**Data brief on crystals of four elements: net spin moments per atom**

This brief covers 11 crystals of four elements. The net spin moments per atom in the table come from my PBE calculations in CP2K 2026.2. The crystal structures were relaxed beforehand with PBEsol. The mean atomic mass needs no calculation. It is fixed by the formula.

\begin{tabular}{lrrr}
\hline
crystal & structure & mean atomic mass (u) & net moment per atom (μB) \\
\hline
Pd2IrRuGe2 & P4/nmm & 108.6 & 0.000 \\
Co2Pd2SiGe & P-6m2 & 71.9 & 0.374 \\
MnNiBi2O6 & R3 & 62.8 & 0.500 \\
LaFeSb2O6 & R3 & 53.4 & 0.500 \\
MgCuW2O8 & P2 & 48.6 & 0.083 \\
BaFe2SnO6 & R3 & 46.4 & 0.000 \\
SrFeCuO3 & P2/m & 42.5 & 0.500 \\
HfTi2VO8 & Pmmm & 37.8 & 0.083 \\
KVCuN2 & P-4m2 & 36.3 & 0.192 \\
SrTi2B2O7 & R32 & 26.4 & 0.167 \\
CuSiH2O4 & Pm & 19.7 & 0.125 \\
\hline
\end{tabular}

Across this table, knowing the net spin moment per atom says little about the mean atomic mass.